The table lists minimum direct gaps for 6 crystals that contain silicon, calculated with LDA in VASP 6.6.1. Structures were relaxed beforehand with PBE+D3(BJ). Mean atomic mass follows directly from composition and needs no calculation.

<table>
<tr><th>crystal</th><th>structure</th><th>mean atomic mass (u)</th><th>minimum direct gap (eV)</th></tr>
<tr><td>SiGePb2N4</td><td>P3m1</td><td>71.4</td><td>1.458</td></tr>
<tr><td>SiGe5P6</td><td>Cm</td><td>48.1</td><td>0.393</td></tr>
<tr><td>Si3Ge3As2P4</td><td>Cm</td><td>48.0</td><td>0.466</td></tr>
<tr><td>SiSeS</td><td>P3m1</td><td>46.4</td><td>1.346</td></tr>
<tr><td>SiGeP2</td><td>Cm</td><td>40.7</td><td>0.310</td></tr>
<tr><td>ZrHfSi2O8</td><td>C2/m</td><td>37.8</td><td>2.528</td></tr>
</table>

Sorting by mean atomic mass gives no recognisable pattern in minimum direct gap. At the top of the minimum direct gap range is ZrHfSi2O8 with 2.528 eV. At the bottom is SiGeP2 with 0.310 eV. Mean minimum direct gap: 0.390 eV for the 3 crystals that contain phosphorus, 1.777 eV for the rest.